**Computed Young's modulus, mean nearest-neighbour distance and bulk modulus of crystals that contain tungsten**

The following values are calculated, not measured: Young's modulus, mean nearest-neighbour distance and bulk modulus for 12 crystals that contain tungsten, obtained with PET-OMat-S in UPET. For clarity, the mean atomic mass is derived from the formula and is not a calculated result.

<table>
<tr><th>crystal</th><th>structure</th><th>Young's modulus (GPa)</th><th>mean nearest-neighbour distance (Å)</th><th>mean atomic mass (u)</th><th>bulk modulus (GPa)</th></tr>
<tr><td>Nb5WMo4</td><td>P4/mmm</td><td>155</td><td>2.8013</td><td>103.2</td><td>215</td></tr>
<tr><td>Nb3W4</td><td>Cm</td><td>206</td><td>2.7641</td><td>144.9</td><td>238</td></tr>
<tr><td>TiNbAl12W2</td><td>I4/mmm</td><td>198</td><td>2.6999</td><td>52.0</td><td>129</td></tr>
<tr><td>TaWSi3Ge</td><td>Amm2</td><td>332</td><td>2.6698</td><td>86.9</td><td>184</td></tr>
<tr><td>V2W3</td><td>C2/m</td><td>224</td><td>2.6385</td><td>130.7</td><td>246</td></tr>
<tr><td>HfNb2WSi4</td><td>Pm</td><td>234</td><td>2.5331</td><td>82.6</td><td>183</td></tr>
<tr><td>Co5IrWMo</td><td>Amm2</td><td>340</td><td>2.5227</td><td>95.8</td><td>255</td></tr>
<tr><td>TiWCS</td><td>P-6m2</td><td>233</td><td>2.2452</td><td>68.9</td><td>193</td></tr>
<tr><td>Ta2Nb2WC5</td><td>Imm2</td><td>425</td><td>2.2098</td><td>79.2</td><td>315</td></tr>
<tr><td>Zr2WMo3N6</td><td>P3m1</td><td>474</td><td>2.1986</td><td>61.5</td><td>293</td></tr>
<tr><td>HfVWC3</td><td>P-3m1</td><td>442</td><td>2.1755</td><td>74.9</td><td>288</td></tr>
<tr><td>TiVW2N2</td><td>C222</td><td>220</td><td>2.0500</td><td>82.4</td><td>223</td></tr>
</table>

As a rule, though not without exceptions, a higher Young's modulus goes together with a smaller mean nearest-neighbour distance in this table. An exception is Co5IrWMo: its Young's modulus (340 GPa) is higher than that of TiVW2N2 (220 GPa), yet its mean nearest-neighbour distance (2.5227 Å) is larger than that of TiVW2N2 (2.0500 Å).